Below are maximum zone-centre phonon frequency without LO shift and band gap of 7 crystals that contain arsenic. None of the values is measured. They were computed in SIESTA 5.4.2 with AM05.

```
crystal   structure  max. phonon at Γ, no LO shift (cm⁻¹)  band gap (eV)
InAs       wurtzite                                 215.0           0.00
NiAs      NiAs type                                 317.9           0.00
GaInAsP        Pmm2                                 322.2           0.32
LaFe2As2     I4/mmm                                 325.9           0.00
AlAs           Pa-3                                 348.5           0.30
Ga2AsP          R3m                                 351.9           0.92
AlAs       wurtzite                                 357.1           1.78
```

The trend is positive. A larger band gap usually comes with a higher maximum zone-centre phonon frequency without LO shift. Not every pair fits. For GaInAsP, the band gap is 0.32 eV, larger than the 0.00 eV of LaFe2As2. Its maximum zone-centre phonon frequency without LO shift of 322.2 cm⁻¹ is lower than the 325.9 cm⁻¹ of LaFe2As2.

Band gaps calculated with AM05 are usually smaller than measured ones.